**Calculated densities of states near the Fermi level of crystals of three elements**

The densities of states near the Fermi level shown here for 10 crystals of three elements are calculated values. VASP was used, with TPSS as the method. The crystal structures had been relaxed with PBEsol before these calculations. Mean atomic masses are taken from the formulas and are not results of the calculations.

```
crystal   structure  DOS within 0.2 eV of the Fermi level (states/eV per atom)  mean atomic mass (u)
WSiGe          I4mm                                                      0.136                    95
Pt6Si2Ge      P-62m                                                      0.204                   144
PdPtSi2      Pmn2_1                                                      0.253                    89
Ta2CrN3         P-6                                                      0.308                    76
Zr2HfN3        Immm                                                      0.314                    67
Zr2MoN3        Immm                                                      0.414                    53
Al2NiCu         R3m                                                      0.452                    44
HfTi3Si4       Pmmm                                                      0.549                    54
TaVS5          I4mm                                                      0.557                    56
SrRh2P2      I4/mmm                                                      0.570                    71
```

For SrRh2P2, a density of states near the Fermi level of 0.570 states/eV per atom is calculated, which is the highest in the table. The lowest density of states near the Fermi level is that of WSiGe, 0.136 states/eV per atom. Crystals with a higher density of states near the Fermi level tend to have a lower mean atomic mass.

This does not hold for every pair. SrRh2P2 has a higher density of states near the Fermi level than Zr2MoN3 (0.570 states/eV per atom against 0.414 states/eV per atom), but a higher mean atomic mass (71 u against 53 u). Likewise, TaVS5 is found to have a higher density of states near the Fermi level than Al2NiCu (0.557 states/eV per atom and 0.452 states/eV per atom, respectively), yet a mean atomic mass that is higher (56 u and 44 u). Among the listed crystals, 4 contain silicon. Their mean density of states near the Fermi level is 0.286 states/eV per atom, against 0.436 states/eV per atom for the others.